## Computed values of volume per atom and density for crystals of two elements

The following table gives 21 crystals of two elements together with their volume per atom and density, as obtained from LAK calculations run in VASP. The column with the mean atomic mass follows from the formula alone, not from the calculations.

```
crystal     structure  volume per atom (Å³)  mean atomic mass (u)  density (g/cm³)
Si3C5           P-43m                 9.245                    18            3.240
GaN         NiAs type                 9.796                    42            7.097
Sc2O3           P-3m1                11.359                    28            4.032
SiO2           C222_1                14.589                    20            2.280
LiZn        CsCl type                14.593                    36            4.115
NbSi             Cmmm                16.065                    60            6.253
IrW7             Pm-3                16.302                   185           18.833
MgH2             Imma                16.430                     9            0.887
LaIr5          P6/mmm                18.401                   183           16.544
LaIr3            R-3m                19.232                   179           15.446
Nb3Sb           Pm-3n                19.420                   100            8.561
Mg2Si    antifluorite                20.980                    26            2.023
Hf2Ag          I4/mmm                21.497                   155           11.969
Si9Sn           I-4m2                21.781                    37            2.832
BaO         rock salt                21.971                    77            5.794
SnO2           P6_422                23.180                    50            3.599
ZnSe      zinc blende                23.761                    72            5.044
CdCl2            Pnnm                25.549                    61            3.971
InTe        rock salt                32.611                   121            6.172
Hg2S            Pn-3m                39.373                   144            6.091
CsCl        rock salt                42.208                    84            3.312
```

A higher density and a higher mean atomic mass tend to go together in these crystals, even if not every crystal fits the pattern. Look at GaN and CsCl to see that the rule is not strict: GaN has a higher density (7.097 g/cm³ against 3.312 g/cm³), but a lower mean atomic mass (42 u against 84 u). Even with heavier atoms, CsCl ends up less dense than GaN. Its volume per atom is 42.208 Å³, compared with 9.796 Å³ for GaN. As density is the ratio of mean atomic mass to volume per atom, the larger volume of CsCl explains the result. We see a further exception when LiZn is compared with SnO2. Here LiZn has the higher density, 4.115 g/cm³ against 3.599 g/cm³ for SnO2. Its mean atomic mass, however, is lower: 36 u for LiZn and 50 u for SnO2. The lower density of SnO2 compared with LiZn comes from the larger space its atoms occupy, 23.180 Å³ per atom against 14.593 Å³. This is enough to overcome the heavier atoms of SnO2, because density is simply mass per atom divided by volume per atom. The mean density is 16.941 g/cm³ for the 3 crystals that contain iridium and 4.848 g/cm³ for all other crystals in the table.